### Crystals of space group R-3m: mean nearest-neighbour distance, c-axis lattice thermal conductivity at 300 K and density

For 6 crystals of space group R-3m, we calculated the mean nearest-neighbour distance, c-axis lattice thermal conductivity at 300 K and density with PET-MAD-S 1.6, using UPET. The results are collected in the table that follows. Unlike the other columns, the mean atomic mass requires no calculation of the crystal. The formula alone fixes it.

```
crystal    mean nearest-neighbour distance (Å)  c-axis lattice thermal conductivity at 300 K (W/(m K))  mean atomic mass (u)  density (g/cm³)
B                                         1.72                                                     112                 10.81            2.517
Ba2AgClO2                                 2.42                                                       2                 75.00            4.771
NaInSe2                                   2.83                                                       1                 73.94            5.112
RbBiS2                                    2.98                                                       1                 89.64            5.129
YOF                                       2.32                                                       5                 41.30            5.208
MgPbSe2                                   2.86                                                       2                 97.36            6.497
```

Of all the crystals in the table, RbBiS2 has the largest mean nearest-neighbour distance, at 2.98 Å, and B has the smallest, at 1.72 Å. Crystals with a higher mean atomic mass tend to have a larger mean nearest-neighbour distance as well. Compare Ba2AgClO2 and NaInSe2: the mean atomic mass is higher for Ba2AgClO2 (75.00 u, against 73.94 u), while the mean nearest-neighbour distance is smaller (2.42 Å, against 2.83 Å).